Table of maximum gap near the Fermi level and maximum atomic spin moment: point defects in crystals that contain oxygen

For 12 point defects in crystals that contain oxygen, SIESTA calculations at the PBE+U level give the maximum gap near the Fermi level and maximum atomic spin moment shown below. Structures were relaxed beforehand with PBEsol.

\begin{tabular}{lrrrr}
\hline
crystal & crystal structure & defect & max. gap near the Fermi level (eV) & max. spin moment of an atom (μB) \\
\hline
Ca3MnO4 & C2/m & 8.33\% Sc, +0.5\% biaxial strain in the (010) plane & 2.433 & 4.54 \\
Ni2SiO4 & spinel & 25\% Ga & 2.991 & 1.72 \\
NiO & R-3m & Au-doped, cell of 28 atoms & 1.229 & 1.67 \\
TiO2 & Fd-3m & N-doped, cell of 24 atoms & 2.556 & 0.83 \\
LaScO3 & Pnma & 25\% Ti & 2.131 & 0.82 \\
TiSi2O6 & C222 & 4.17\% N & 2.793 & 0.81 \\
HfTiO4 & P2\_12\_12 & Hf vacancy, cell of 23 atoms & 2.763 & 0.63 \\
ZrHfO4 & I4\_1/a & Ta-doped, cell of 24 atoms & 3.891 & 0.63 \\
Ba2SrTi3O9 & Amm2 & Ti vacancy (site 1 of 3), cell of 29 atoms & 2.872 & 0.42 \\
ZnWO4 & F-43m & 12.5\% V & 4.125 & 0.26 \\
Li4GeO4 & Cmcm & Sb-doped, cell of 36 atoms & 2.163 & 0.26 \\
Na3CuO2 & Ibam & Cu vacancy, cell of 23 atoms & 1.454 & 0.24 \\
\hline
\end{tabular}

Here maximum atomic spin moment says little about maximum gap near the Fermi level. The largest maximum atomic spin moment belongs to Ca3MnO4 with 8.33% Sc (4.54 μB), the smallest to the Cu vacancy in Na3CuO2 (0.24 μB).